**Comparing density of states near the Fermi level, formation energy and Drude plasma energy in crystals that contain molybdenum**

Here we have 9 crystals that contain molybdenum, and for each one the table lists the density of states near the Fermi level, formation energy and Drude plasma energy, all calculated with PBE in GPAW.

```
crystal,structure,DOS within 0.2 eV of the Fermi level (states/eV per atom),formation energy (eV/atom),Drude plasma energy (eV)
W2Mo,I4/mmm,0.53,-0.004,7.6
WMo,Imma,0.53,-0.007,7.5
TiMo,CsCl type,1.79,-0.023,8.3
TaMoC2,P-3m1,0.58,-0.108,4.9
NbMo,Imma,0.62,-0.118,7.2
TiAl2Mo,P4/mmm,0.79,-0.224,4.2
TiMoC,R3m,0.74,-0.442,3.3
MoSi2,I4/mmm,0.09,-0.488,2.3
TiMoN,R3m,0.56,-0.760,4.2
```

As a rough rule in this table, a higher Drude plasma energy goes along with a higher formation energy, with some exceptions. One exception is TiMoN against TiMoC: TiMoN has the higher Drude plasma energy (4.2 eV against 3.3 eV), yet its formation energy is lower, −0.760 eV/atom against −0.442 eV/atom. Nothing in the table has a Drude plasma energy above that of TiMo, 8.3 eV, or below that of MoSi2, 2.3 eV.